The defect formation energy and maximum gap near the Fermi level shown below were not measured but calculated, with LDA in Quantum ESPRESSO, for 6 point defects in crystals that contain scandium.

| crystal | crystal structure | defect | defect formation energy (eV) | max. gap near the Fermi level (eV) |
|---|---|---|---|---|
| ScAl2Ga3N6 | P3m1 | Sc-on-Al antisite (site 2 of 2), cell of 36 atoms | −0.47 | 2.63 |
| ScInCu2O4 | P-3m1 | In-on-Cu antisite, cell of 32 atoms | 0.26 | 0.48 |
| Y2ScAlN4 | R-3m | Al-on-Sc antisite, cell of 32 atoms | 2.59 | 0.25 |
| ScAlInN3 | P3m1 | In vacancy, cell of 23 atoms | 4.62 | 1.71 |
| ScZnInO4 | R3m | O vacancy (next to 1 Sc and 3 Zn), cell of 27 atoms | 5.13 | 1.12 |
| ScAlN2 | R-3m | Sc vacancy, +2% biaxial strain in the (0001) plane, cell of 31 atoms | 9.75 | 0.83 |

It is worth checking whether the defect formation energy and the maximum gap near the Fermi level are related, but in this table there is no clear connection between them. If we sort the table by defect formation energy, the Sc vacancy in ScAlN2 comes out on top with 9.75 eV, and the Sc-on-Al antisite in ScAl2Ga3N6 sits at the bottom with −0.47 eV. In this example the defects carry no charge, and their energies are for atoms exchanged with the pure elements.